Density and elastic constant C11 for crystals of space group P4/mmm: calculated values

For 15 crystals of space group P4/mmm, the density and elastic constant C11 were calculated with PET-OMAD-S, using UPET, and are collected in the following table.

<table>
<tr><th>crystal</th><th>density (g/cm³)</th><th>C11 (GPa)</th></tr>
<tr><td>LiAs</td><td>4.3</td><td>134.04</td></tr>
<tr><td>KLaSn2Se6</td><td>5.1</td><td>42.53</td></tr>
<tr><td>LiSb</td><td>5.1</td><td>105.43</td></tr>
<tr><td>Co2NiSi3</td><td>6.8</td><td>219.13</td></tr>
<tr><td>AlAg</td><td>6.9</td><td>147.07</td></tr>
<tr><td>Al2NiRh</td><td>7.1</td><td>245.11</td></tr>
<tr><td>Ta2Al5Ag</td><td>7.8</td><td>209.08</td></tr>
<tr><td>Ti2Ru3Mo</td><td>9.7</td><td>393.00</td></tr>
<tr><td>NaYBi6</td><td>9.7</td><td>60.99</td></tr>
<tr><td>AgRu3</td><td>12.1</td><td>430.86</td></tr>
<tr><td>TaCo2Ru</td><td>13.3</td><td>372.29</td></tr>
<tr><td>TiRu5W4</td><td>14.8</td><td>503.00</td></tr>
<tr><td>Ta3Nb</td><td>15.0</td><td>198.66</td></tr>
<tr><td>In2Pt8Sb</td><td>17.2</td><td>247.93</td></tr>
<tr><td>TaIr</td><td>19.8</td><td>447.58</td></tr>
</table>

The density ranges from 4.3 g/cm³ for LiAs to 19.8 g/cm³ for TaIr. A tendency can be seen for the density to be higher where the elastic constant C11 is higher.

This does not hold for Co2NiSi3 and NaYBi6. The elastic constant C11 of Co2NiSi3 is higher (219.13 GPa against 60.99 GPa), but its density is lower, at 6.8 g/cm³ against 9.7 g/cm³. A mean density of 14.0 g/cm³ is found for the 4 crystals that contain tantalum, compared with 9.0 g/cm³ for the rest.